## Results for crystals that contain tellurium: effective hole mass, minimum direct gap and effective electron mass

Runs with LDA (VWN) in FLEUR give the effective hole mass, minimum direct gap and effective electron mass of 9 crystals that contain tellurium shown below. The crystal structures come from an earlier relaxation with PBEsol. The formula alone fixes the mean atomic mass, so no calculation enters that column.

```
crystal     structure  mean atomic mass (u)  hole mass (mₑ)  minimum direct gap (eV)  electron mass (mₑ)
GeTeO4           Cmmm                  44.0             0.6                      1.6                0.85
KYTe2            R-3m                  95.8             0.3                      2.0                0.46
CsYTe2           R-3m                 119.3             0.3                      1.8                0.43
ZrTeO4           Cmmm                  47.1             2.7                      1.7                0.43
Li2Te    antifluorite                  47.2             0.5                      3.1                0.35
SrTe        rock salt                 107.6             0.3                      2.3                0.34
MgTe         wurtzite                  76.0             0.4                      2.3                0.16
RbBiTe2          R-3m                 137.4             0.8                      1.2                0.13
Zn2TeSe          P3m1                  84.3             0.2                      0.4                0.07
```

Of all entries, Zn2TeSe shows the smallest minimum direct gap, 0.4 eV, and Li2Te the largest minimum direct gap, 3.1 eV. Knowing the effective electron mass of a crystal here says little about its minimum direct gap.